### Calculated layer spacing, energy above the bulk and mean nearest-neighbour distance for sheets that contain tellurium

The layer spacing, energy above the bulk and mean nearest-neighbour distance below were calculated for 14 sheets that contain tellurium with MACE-MPA-0+D3(BJ), using MACE 0.3.16.

| crystal | form | layer spacing (Å) | energy above the bulk (J/m²) | mean nearest-neighbour distance (Å) |
|---|---|---|---|---|
| Bi2Te2Se | 3 layers | 10.0935 | 0.44 | 3.06 |
| BiSb3Te6 | 2 layers | 10.0428 | 0.50 | 3.03 |
| Sb2Te3 | 3 layers | 9.9432 | 0.51 | 3.03 |
| GeSnBi4Te8 | 2 layers | 14.0006 | 0.47 | 3.03 |
| Sb4Te5Se | 2 layers | 9.8854 | 0.48 | 3.00 |
| Bi2TeSe2 | 3 layers | 9.7562 | 0.39 | 2.95 |
| Sb2Te2S | 2 layers | 9.4348 | 0.53 | 2.90 |
| Sc2Te3 | 3 layers | 10.0425 | 0.41 | 2.87 |
| Bi2Sb2TeSe3S2 | 2 layers | 9.6077 | 0.37 | 2.81 |
| In2TeSe | 3 layers | 8.6767 | 0.31 | 2.76 |
| YSiTe3 | 2 layers | 7.2987 | 0.40 | 2.60 |
| CrGeTe3 | 2 layers | 6.6238 | 0.49 | 2.60 |
| CrSiTe3 | 2 layers | 6.8154 | 0.42 | 2.52 |
| Al2GaInTeSe3 | 2 layers | 8.2314 | 0.25 | 2.50 |

Crystals with a larger mean nearest-neighbour distance mostly have a larger layer spacing as well. One exception is CrGeTe3 compared with Al2GaInTeSe3: a larger mean nearest-neighbour distance (2.60 Å against 2.50 Å), but a smaller layer spacing (6.6238 Å against 8.2314 Å). A further exception: with 3.00 Å against 2.87 Å, Sb4Te5Se has a larger mean nearest-neighbour distance than Sc2Te3, yet a smaller layer spacing (9.8854 Å against 10.0425 Å).